## Calculated change in volume per atom and distance to the site's neighbours of point defects in crystals that contain selenium

The calculations used PBE as implemented in GPAW 26.7.0. They were carried out for 10 point defects in crystals that contain selenium. The table gives the resulting change in volume per atom and distance to the site's neighbours.

```
crystal     crystal structure                                             defect  change in volume (%)  mean distance to neighbours (Å)
GeSe2                    Fdd2                                           16.7% Sb                  −3.6                             2.73
MgCd6Te6Se                 Cm                                           16.7% In                   2.5                             2.87
Al4Te2SeS                  Pm  12.5% Sn, +0.5% biaxial strain in the (100) plane                   3.8                             2.71
PbSe                rock salt                                             25% Bi                  −0.5                             3.10
KPt2Se3                  R-3m                         Au-doped, cell of 24 atoms                   0.5                             2.67
InCuSe2                 I-42d                                           12.5% Sn                   0.8                             2.75
Zn2Cd2SeS3                 Pm                                           12.5% In                   1.3                             2.57
Sn4Bi2Se7                C2/m                                             25% Sb                   0.6                             2.99
KNaSe            half-Heusler                                           12.5% Sr                   1.5                             3.03
Sn2Pb3SeS4                 Cm                         Bi-doped, cell of 30 atoms                   0.1                             2.93
```

The changes in volume per atom and the distances to the site's neighbours of these crystals appear unrelated. PbSe with 25% Bi has the largest distance to the site's neighbours of the table, 3.10 Å. Zn2Cd2SeS3 with 12.5% In has the smallest, 2.57 Å.